**Results for crystals that contain copper: mean nearest-neighbour distance and maximum zone-centre phonon frequency without LO shift**

For 6 crystals that contain copper, the mean nearest-neighbour distance and maximum zone-centre phonon frequency without LO shift were calculated with r2SCAN, using GPAW 26.7.0. The values are collected below.

| crystal | structure | mean nearest-neighbour distance (Å) | max. phonon at Γ, no LO shift (cm⁻¹) |
|---|---|---|---|
| MgCuSeS | P3m1 | 2.35 | 373.02 |
| Cu3Au | Cu3Au type | 2.65 | 215.73 |
| CuInS2 | I-42d | 2.36 | 319.52 |
| Cu2HgGeS4 | I-42m | 2.31 | 376.08 |
| InCuSe2 | P-4m2 | 2.48 | 209.24 |
| Ga3Cu2 | P-3m1 | 2.47 | 234.15 |

The mean nearest-neighbour distance is largest for Cu3Au (2.65 Å) and smallest for Cu2HgGeS4 (2.31 Å). In most cases a crystal whose mean nearest-neighbour distance is larger than another's has a maximum zone-centre phonon frequency without LO shift that is lower. This does not hold for Cu3Au against InCuSe2. With 2.65 Å its mean nearest-neighbour distance is larger than the 2.48 Å of InCuSe2, but its maximum zone-centre phonon frequency without LO shift is higher: 215.73 cm⁻¹ compared with 209.24 cm⁻¹.